# Comparison of density, mean nearest-neighbour distance and band gap across crystals that contain fluorine

For 11 crystals that contain fluorine, the density, mean nearest-neighbour distance and band gap were calculated with PBE, using VASP 6.6.1, and the results are collected in the following table. The mean atomic mass is included for reference. It is fixed by the formula and does not come from the calculations.

```
crystal	mean atomic mass (u)	density (g/cm³)	mean nearest-neighbour distance (Å)	band gap (eV)
Na2BrF (P4/mmm)	36.2	2.80	2.7561	4.5
Li3VF6 (R-3)	18.6	2.84	1.9395	0.0
BaWF6 (Fm-3m)	54.4	3.76	2.0633	0.0
NaMn7O7F (P3m1)	33.7	3.95	2.0809	0.0
TiF2 (fluorite)	28.6	4.07	2.2483	0.4
TlAsF6 (R-3)	49.2	4.44	1.9240	4.7
BaGaAgF6 (P312)	47.7	4.45	2.0755	2.7
LuScF6 (P-3m1)	41.7	5.28	2.1512	5.8
TiTl2AgF6 (Fm-3m)	67.8	6.10	2.2479	0.0
PtMoPb2F12 (C2/m)	58.3	6.21	2.0393	0.2
PbClF (P4/nmm)	87.2	6.87	2.7513	3.5
```

If NaMn7O7F is compared with BaGaAgF6, the values of mean nearest-neighbour distance, 2.0809 Å and 2.0755 Å, are seen to be close, while those of band gap, 0.0 eV and 2.7 eV, are not. When the mean nearest-neighbour distance is compared with the band gap, no consistent pattern is found for these crystals. It is known that PBE tends to give slightly larger volumes than measured. The densities are correspondingly slightly too low.